## Surface energy, ionisation energy, electron affinity and band gap of films that contain lithium, calculated values

For 11 films that contain lithium, the surface energy, ionisation energy, electron affinity and band gap listed here were obtained from calculations with PBE, carried out in VASP.

\begin{tabular}{lrrrrrr}
\hline
crystal & crystal structure & film & surface energy (J/m²) & ionisation energy (eV) & electron affinity (eV) & band gap (eV) \\
\hline
LiAgF2(100) & Pmn2\_1 & 7.8 Å & 0.28 & 5.96 & 4.68 & 1.272 \\
LiAg3Cl4(100) & C2/m & 19.1 Å & 0.21 & 6.03 & 4.41 & 1.613 \\
LiInTe2(11-20) & P3m1 & 6.9 Å & 0.21 & 5.42 & 4.24 & 1.181 \\
Li3PSe4(100) & I-42m & 8.9 Å & 0.36 & 5.41 & 4.15 & 1.251 \\
LiBC(11-20) & P6\_3/mmc & 5.5 Å & 2.70 & 4.19 & 3.37 & 0.814 \\
Li4SiGeS6(010) & Cm & 5.9 Å & 0.24 & 5.76 & 3.34 & 2.418 \\
Li2HfF6(11-20) & P-31m & 7.5 Å & 0.84 & 7.62 & 3.13 & 4.492 \\
LiPbIO(010) & C2/m & 10.1 Å & 0.16 & 5.71 & 3.06 & 2.646 \\
LiAlO2(001) & P4\_12\_12 & 7.9 Å & 1.56 & 6.28 & 2.55 & 3.730 \\
BaLiBi(10-10) & P-62m & 21.8 Å & 0.52 & 2.61 & 2.18 & 0.431 \\
LiH(110) & rock salt & 5.7 Å & 0.70 & 4.51 & 1.15 & 3.355 \\
\hline
\end{tabular}

- The band gap generally increases with the ionisation energy. Where the ionisation energy is higher, the band gap is for the most part larger too.
- An exception is found in LiAgF2(100) and LiH(110). The ionisation energy of LiAgF2(100) is higher (5.96 eV against 4.51 eV), but its band gap, at 1.272 eV, is smaller than that of LiH(110), at 3.355 eV.
- The values of band gap lie between 0.431 eV, found for BaLiBi(10-10), and 4.492 eV, found for Li2HfF6(11-20).